# Computed surface energy and work function for films that contain zinc

Listed below are 12 films that contain zinc with their surface energy and work function, all calculated with PBEsol using SIESTA.

```
crystal          crystal structure    film  surface energy (J/m²)  work function (eV)
ZnCu(11-20)                   R-3m   7.8 Å                    1.9                 3.9
ZnCu2(100)                  I4/mmm   5.3 Å                    2.0                 4.2
Zn2Al5(100)                   C2/m   9.4 Å                    1.2                 3.6
SrZnGaPt(11-20)                R3m   4.4 Å                    1.1                 2.4
ZnAl4Pd(11-20)                R-3m   4.2 Å                    1.3                 4.2
TiZn(110)                CsCl type  11.0 Å                    2.4                 3.8
Li3ZnSn(11-20)                 R3m   6.8 Å                    0.9                 3.7
ZnAlGa(0001)                  R-3m   6.9 Å                    0.8                 4.2
SrZnAu5(100)                 I-4m2  10.7 Å                    1.4                 4.2
LaZn2(110)                    Imma   9.8 Å                    1.5                 2.5
Zn3Ni2Cu(110)               P4/mmm   5.7 Å                    2.2                 4.2
ZnNi(110)                   P4/mmm   7.5 Å                    2.5                 4.1
```

The table shows no clear relation between the work function and the surface energy.